We report the change in volume per atom and distance to the site's neighbours of 7 point defects in crystals that contain gallium. The values were obtained from PBE+D3 calculations in SIESTA 5.4.2.

| crystal | crystal structure | defect | change in volume (%) | mean distance to neighbours (Å) |
|---|---|---|---|---|
| AlGaIn2P4 | R3m | 25% Te | 10.37 | 2.8691 |
| GaIn3Se4 | P3m1 | 25% Sb, −2% biaxial strain in the (0001) plane | 3.47 | 2.9294 |
| Ga2SeS | R3m | Te-doped, cell of 28 atoms | 2.99 | 2.6729 |
| Al2GaAs3 | Imm2 | 25% Si | 0.34 | 2.4524 |
| GaIn3N4 | P3m1 | 6.25% C | 0.31 | 2.1740 |
| GaInSe2 | P-6m2 | Cd-doped, cell of 32 atoms | 0.01 | 2.6265 |
| Al3Ga3SbAs5 | P3m1 | 16.7% Si | -0.07 | 2.4527 |

AlGaIn2P4 with 25% Te shows the largest change in volume per atom, 10.37 %. At the other end, Al3Ga3SbAs5 with 16.7% Si has the smallest change in volume per atom, -0.07 %. A larger distance to the site's neighbours generally goes with a larger change in volume per atom, although not in every case. A departure from this pattern appears for Cd-doped GaInSe2 and Al2GaAs3 with 25% Si. The distance to the site's neighbours is larger for Cd-doped GaInSe2 (2.6265 Å) than for Al2GaAs3 with 25% Si (2.4524 Å), yet the change in volume per atom is smaller for Cd-doped GaInSe2 (0.01 %) than for Al2GaAs3 with 25% Si (0.34 %).